Calculated energy above the bulk and mean nearest-neighbour distance for sheets that contain aluminium

Below are energy above the bulk and mean nearest-neighbour distance of 6 sheets that contain aluminium. None of the values is measured. They were computed in Quantum ESPRESSO 7.5 with rev-vdW-DF2.

```
crystal             form  energy above the bulk (J/m²)  mean nearest-neighbour distance (Å)
ScAlSe3     single layer                         0.368                                2.463
AlGe2SbSe5  single layer                         0.354                                2.727
AlCuSb4Te8  single layer                         0.392                                2.880
Al2Ge2S5        2 layers                         0.307                                2.519
AlTe            2 layers                         0.265                                2.617
AlGe2SbS5       2 layers                         0.434                                2.598
```

The largest mean nearest-neighbour distance belongs to AlCuSb4Te8, at 2.880 Å. The smallest belongs to ScAlSe3, at 2.463 Å. Knowing the mean nearest-neighbour distance of a crystal here says little about its energy above the bulk.